The table lists volume per atom, band gap and density for 8 crystals that contain oxygen. All values are calculated with rev-vdW-DF2 in Quantum ESPRESSO.

| crystal | volume per atom (Å³) | band gap (eV) | density (g/cm³) |
|---|---|---|---|
| PdP6H12O4 (C2/m) | 13.37 | 0.0 | 2.0 |
| AuO2 (R-3m) | 12.74 | 0.0 | 9.9 |
| CuPbO2 (P4mm) | 14.83 | 0.0 | 8.5 |
| CdSiO2 (P-6m2) | 12.92 | 0.0 | 5.5 |
| PdGeO3 (C2/m) | 12.50 | 0.6 | 6.0 |
| ZnSn2O3 (P4mm) | 17.53 | 1.3 | 5.5 |
| MgPb3O4 (I4mm) | 19.62 | 2.2 | 7.5 |
| SnPb5O8 (P-1) | 18.26 | 2.3 | 8.3 |

For the 3 crystals that contain lead, the mean band gap is 1.5 eV, compared with 0.4 eV for the rest. Where band gap is larger, volume per atom is mostly larger as well. Against the trend, PdGeO3 has a larger band gap than PdP6H12O4, 0.6 eV against 0.0 eV, while its volume per atom of 12.50 Å³ is smaller than the 13.37 Å³ of PdP6H12O4.